Comparison of films that contain titanium by surface energy, work function and density of states near the Fermi level

Below are the surface energy, work function and density of states near the Fermi level of 19 films that contain titanium, obtained from PBEsol calculations in GPAW.

| crystal | crystal structure | film | surface energy (J/m²) | work function (eV) | DOS within 0.2 eV of the Fermi level (states/eV per atom) |
|---|---|---|---|---|---|
| TiMoC2(11-20) | R-3m | 4.5 Å | 3.331 | 4.230 | 0.415 |
| Zr2Hf3TiN6(100) | C2/m | 4.7 Å | 3.051 | 3.396 | 0.628 |
| HfTi2N3(010) | C2/c | 9.2 Å | 2.924 | 2.991 | 0.408 |
| TiTa2(0001) | P-3m1 | 11.3 Å | 2.901 | 3.853 | 1.555 |
| Ti2TaMo3(010) | Cmmm | 9.2 Å | 2.494 | 4.694 | 1.066 |
| Ti4AlCdC2(11-20) | P-6m2 | 7.6 Å | 2.463 | 3.400 | 0.853 |
| Ti2Pd(100) | I4/mmm | 7.7 Å | 2.371 | 3.755 | 1.279 |
| TiAlW(001) | Fmm2 | 14.0 Å | 2.320 | 4.528 | 1.109 |
| Ti2Ga(10-10) | P6_3/mmc | 3.9 Å | 2.305 | 4.020 | 2.088 |
| Ti2WSi6(001) | C222 | 12.9 Å | 2.200 | 3.802 | 0.612 |
| TiMoSi2(100) | Pmn2_1 | 7.9 Å | 2.198 | 4.363 | 0.726 |
| TiSi(110) | rock salt | 8.9 Å | 2.163 | 4.487 | 0.691 |
| TiRh(11-20) | R-3m | 8.8 Å | 1.997 | 3.936 | 1.080 |
| TiAlCoCu(110) | P4mm | 4.0 Å | 1.826 | 4.347 | 0.853 |
| ZrTi(100) | Pmmn | 9.2 Å | 1.815 | 3.221 | 1.374 |
| TiCoCu2(110) | P4mm | 4.3 Å | 1.804 | 4.569 | 0.636 |
| TiIrSi2(100) | Pmn2_1 | 3.9 Å | 1.704 | 4.748 | 0.945 |
| TiFeSb(110) | half-Heusler | 4.2 Å | 1.643 | 4.118 | 0.852 |
| TiAl3Cu(11-20) | P3m1 | 8.3 Å | 1.415 | 3.989 | 0.774 |

Among these crystals, the density of states near the Fermi level is highest for Ti2Ga(10-10) (2.088 states/eV per atom) and lowest for HfTi2N3(010) (0.408 states/eV per atom). The density of states near the Fermi level and the surface energy show no clear relation in this table. The density of states near the Fermi level is 0.628 states/eV per atom for Zr2Hf3TiN6(100) and 0.636 states/eV per atom for TiCoCu2(110), nearly equal, whereas the surface energy is clearly different at 3.051 J/m² and 1.804 J/m² respectively.